**Sheets that contain sulfur: work function and maximum atomic spin moment**

The table lists the work function and maximum atomic spin moment of 12 sheets that contain sulfur. All values were calculated with rev-vdW-DF2 in VASP 6.6.1.

| crystal | form | work function (eV) | max. spin moment of an atom (μB) |
|---|---|---|---|
| MnPS3 | single layer | 5.40 | 4.277 |
| MnNiP2S6 | 2 layers | 5.37 | 4.241 |
| MnFeP2S6 | single layer | 5.35 | 3.961 |
| FeC2S2N2 | 2 layers | 5.28 | 3.373 |
| Ga2FeS4 | single layer | 4.51 | 3.228 |
| FePS3 | single layer | 5.49 | 3.217 |
| MnGe2S4 | single layer | 5.77 | 2.713 |
| MnSeS | single layer | 5.51 | 2.693 |
| HfCrTe2S2 | 2 layers | 5.44 | 2.579 |
| HfVTe2S2 | 2 layers | 5.26 | 1.231 |
| CoC2S2N2 | 2 layers | 4.82 | 0.772 |
| VS2 | 4 layers | 6.19 | 0.754 |

The work function and the maximum atomic spin moment show no clear relation in this table.